This table covers 11 scandium-doped crystals. For each, it gives the change in volume per atom, substitution energy and distance to the site's neighbours, calculated with PET-MAD-S 1.6 in UPET.

```
crystal,crystal structure,defect,change in volume (%),substitution energy (eV),mean distance to neighbours (Å)
CaMg2,P6_3/mmc,"Sc-doped, cell of 36 atoms",-1.88,0.60,3.621
CaHgGeSb2,P-6m2,"Sc-doped, cell of 30 atoms",-1.49,0.36,3.495
LaTe,rock salt,"Sc-doped, cell of 32 atoms",-1.25,1.41,3.057
CaPt2,cubic Laves,"Sc-doped, cell of 24 atoms",-1.16,0.03,3.175
Y5Ir3,P4/ncc,"Sc-doped, cell of 32 atoms",-1.04,-0.31,3.080
CdS,zinc blende,"Sc-doped, cell of 32 atoms",-0.17,-2.65,2.469
ZrNb3C4,R-3m,"Sc-doped, cell of 32 atoms",-0.05,-0.60,2.284
Zr2HfTiSi4,Pm,"Sc-doped, cell of 32 atoms",0.03,0.26,2.734
Ti,Cmmm,"Sc-doped, +3% biaxial strain in the (10-10) plane, cell of 36 atoms",0.45,0.16,3.055
NbSiC2,P6_3mc,"Sc-doped, cell of 32 atoms",0.97,-0.76,2.142
Ti4Si3Ge,Fmmm,"Sc-doped, cell of 32 atoms",1.09,0.17,2.836
```

The change in volume per atom is largest for Sc-doped Ti4Si3Ge, at 1.09 %, and smallest for Sc-doped CaMg2, at -1.88 %. Crystals with a larger change in volume per atom tend to have a smaller distance to the site's neighbours. An exception is Sc-doped Ti. Its change in volume per atom of 0.45 % is larger than the -0.17 % of Sc-doped CdS. Its distance to the site's neighbours of 3.055 Å is larger than the 2.469 Å of Sc-doped CdS. The mean change in volume per atom is 0.70 % among the 3 crystals that contain silicon and -0.82 % among the remaining ones.

Neutral defects are assumed throughout. Energies refer to the pure elements as the source and sink of atoms.